Calculations with r2SCAN in VASP were carried out for 15 crystals of space group Cm that contain oxygen, and the resulting net spin moments per atom are tabulated below. Before the values were computed, the structures were relaxed with PBE+U. It should be kept in mind that the mean atomic mass depends only on the formula and is not a computed result.

| crystal | mean atomic mass (u) | net moment per atom (μB) |
|---|---|---|
| Li4V5Cr3O16 | 25 | 0.536 |
| Na8Mn5O10 | 27 | 0.739 |
| K3V8O17 | 28 | 0.321 |
| KV4O8 | 29 | 0.385 |
| YMgCr3O8 | 31 | 0.538 |
| Co3BAsO7 | 31 | 0.000 |
| Cr5AlFe6O16 | 31 | 0.025 |
| Rb3Ti7FeO17 | 33 | 0.179 |
| MgZn8NiO10 | 38 | 0.101 |
| VAgO3 | 41 | 0.000 |
| NaFeSn3O8 | 43 | 0.000 |
| BaCrFeO4 | 44 | 0.000 |
| RbCoSn3O8 | 48 | 0.000 |
| Cd7NiO8 | 61 | 0.127 |
| MnTl3ReO8 | 76 | 0.000 |

As a rule, though not without exceptions, the mean atomic mass is lower for those crystals whose net spin moment per atom is larger. If Cd7NiO8 is compared with Co3BAsO7, the tendency is seen to be reversed. The net spin moment per atom of Cd7NiO8 (0.127 μB) is larger than that of Co3BAsO7 (0.000 μB), whereas its mean atomic mass (61 u) is higher than that of Co3BAsO7 (31 u).